Computed maximum shift of a host atom and density of states near the Fermi level for point defects in crystals that contain tungsten

Here we collect the maximum shift of a host atom and density of states near the Fermi level of 10 point defects in crystals that contain tungsten. Every value was calculated with PBE, using VASP 6.6.1.

| crystal | crystal structure | defect | max. shift of a host atom (Å) | DOS within 0.4 eV of the Fermi level (states/eV per atom) |
|---|---|---|---|---|
| PtIrW2 | Pmm2 | Pt-on-W antisite (site 2 of 2), cell of 32 atoms | 0.040 | 0.611 |
| Ir2RuWO8 | Pmmm | Ru-on-Ir antisite (site 1 of 2), cell of 24 atoms | 0.058 | 0.499 |
| TaW | CsCl type | W vacancy, cell of 31 atoms | 0.063 | 0.785 |
| HfWN2 | P-6 | W-on-Hf antisite (6-fold site), cell of 36 atoms | 0.067 | 0.274 |
| ZrWS2 | Pmm2 | S vacancy (next to 4 W and 2 Zr), cell of 31 atoms | 0.087 | 0.496 |
| W2C | P-31m | W vacancy, cell of 26 atoms | 0.114 | 0.487 |
| HfWO4 | P4/mmm | Cu interstitial, cell of 25 atoms | 0.162 | 0.537 |
| IrWO6 | P4/mmm | W vacancy, cell of 31 atoms | 0.166 | 0.504 |
| WSi2 | I4/mmm | N interstitial, cell of 28 atoms | 0.225 | 0.162 |
| AgW3 | P2/m | W vacancy (site 2 of 2), cell of 23 atoms | 0.348 | 0.700 |

Of all the crystals in the table, the W vacancy in TaW has the highest density of states near the Fermi level at 0.785 states/eV per atom, while the N interstitial in WSi2 has the lowest density of states near the Fermi level at 0.162 states/eV per atom. Sorting by density of states near the Fermi level leaves the maximum shift of a host atom scattered without a clear pattern.